**Table of volume per atom, density and band gap for crystals that contain indium**

Calculations with SCAN in VASP provide the volume per atom, density and band gap of 12 crystals that contain indium, which are given in the table below.

| crystal | volume per atom (Å³) | density (g/cm³) | band gap (eV) |
|---|---|---|---|
| ScAl2InN4 (P2/m) | 10.08 | 5.55 | 2.264 |
| Al3InN4 (Cm) | 11.57 | 4.52 | 2.740 |
| AlGa2In3N6 (P31m) | 13.25 | 6.21 | 0.898 |
| InAgO2 (R-3m) | 14.66 | 7.21 | 0.652 |
| InCuSn (P4mm) | 20.62 | 7.97 | 0.000 |
| Al3Ga2InP6 (Cm) | 21.16 | 3.41 | 1.815 |
| LaInAg2 (Heusler) | 23.07 | 8.45 | 0.000 |
| In4Au3Sn2 (P-3m1) | 23.26 | 10.21 | 0.000 |
| In2SbN (P-4m2) | 23.74 | 6.39 | 0.000 |
| In3AsP2 (P3m1) | 26.40 | 5.04 | 0.535 |
| In2SbAs (P-4m2) | 31.36 | 5.64 | 0.000 |
| AlGaIn2Sb4 (P-4m2) | 31.81 | 5.31 | 0.147 |

The density of ScAl2InN4, 5.55 g/cm³, lies close to that of In2SbAs, 5.64 g/cm³. The band gap, however, is 2.264 eV for ScAl2InN4 and 0.000 eV for In2SbAs. On the whole, the crystals with the higher density are those with the smaller band gap.

An exception is AlGa2In3N6. Its density of 6.21 g/cm³ exceeds the 5.31 g/cm³ of AlGaIn2Sb4, but its band gap, 0.898 eV, is larger than that of AlGaIn2Sb4, 0.147 eV. The tendency is also not followed by InAgO2 and In2SbAs. In this pair it is InAgO2 that has the higher density, at 7.21 g/cm³ compared with 5.64 g/cm³ for In2SbAs. Its band gap, however, is larger, amounting to 0.652 eV as against 0.000 eV.

It should be kept in mind that such calculations do not establish whether every one of these crystals can be made. Some are known only on paper.